Computed band gaps for a set of crystals that contain potassium

Using VASP 6.6.1 with r2SCAN+rVV10, we calculated the band gaps of 14 crystals that contain potassium. The table summarizes the values. The calculations were performed on crystal structures previously relaxed with PBE. No calculation was needed for the mean atomic mass, since it follows from the formula.

```
crystal       structure  band gap (eV)  mean atomic mass (u)
KV2SbO8             R-3          3.008                 32.56
K2TiAgF6          Fm-3m          0.000                 34.79
KCuMoN2           P-4m2          0.000                 45.32
K5Br2N           P4/mmm          0.000                 46.16
KSbS2              C2/c          1.762                 56.24
KLiPbN2           P-4m2          0.229                 56.25
KMgSb            P4/nmm          1.690                 61.72
K3ScI6            Fm-3m          2.708                 92.37
Cs2K2Ag2BiSb         Pm          1.211                111.31
K2InAuI6         P4/mmm          0.000                115.14
Cs3KAg2BiSb          Pm          1.184                123.04
RbKAu2          Heusler          0.390                129.63
KNi2Hg9          P6/mmm          0.000                163.48
KCo2Hg9          P6/mmm          0.000                163.52
```

Although KSbS2 and KLiPbN2 share almost the same mean atomic mass (56.24 u against 56.25 u), the band gap of KSbS2 is 1.762 eV and that of KLiPbN2 is 0.229 eV. There is no clear connection between the mean atomic mass and the band gap of these crystals.